The table lists the density of states near the Fermi level and maximum atomic spin moment of 11 crystals of space group Cmmm, calculated with PBE in FLEUR MaX-R8.1. All structures were first relaxed with PBEsol, a method other than the one used here. The mean atomic mass in the table is not a result of the calculations. It follows directly from the chemical formula.

```
crystal	DOS within 0.2 eV of the Fermi level (states/eV per atom)	max. spin moment of an atom (μB)	mean atomic mass (u)
CrPbO4	0.41	1.83	53.9
CoMoSi4	0.59	0.50	44.5
Fe2CoPt	0.90	2.67	91.4
YCoNi4	1.14	1.40	63.8
TiMnGa2	0.64	2.49	60.6
ZnCuF4	0.94	0.00	34.2
TaMnGa2	0.56	2.65	93.8
CoAg	1.06	1.79	83.4
Fe2CoNi	0.96	2.53	57.3
TaMn3Zn4	0.63	2.94	75.9
Fe2CoPd	0.82	2.74	69.3
```

Across the table, the maximum atomic spin moment spans from 0.00 μB for ZnCuF4 up to 2.94 μB for TaMn3Zn4. Crystals with a larger maximum atomic spin moment tend to have a higher mean atomic mass as well. A departure from this pattern appears for Fe2CoNi and CoAg. The maximum atomic spin moment is larger for Fe2CoNi (2.53 μB) than for CoAg (1.79 μB), yet the mean atomic mass is lower for Fe2CoNi (57.3 u) than for CoAg (83.4 u). The series Fe2CoNi 2.53 μB, Fe2CoPd 2.74 μB, Fe2CoPt 2.67 μB replaces one element by the next one down its group. The maximum atomic spin moment does not follow this order in a single direction. A mean maximum atomic spin moment of 2.69 μB is found for the 3 crystals that contain manganese, while the other crystals average 1.68 μB.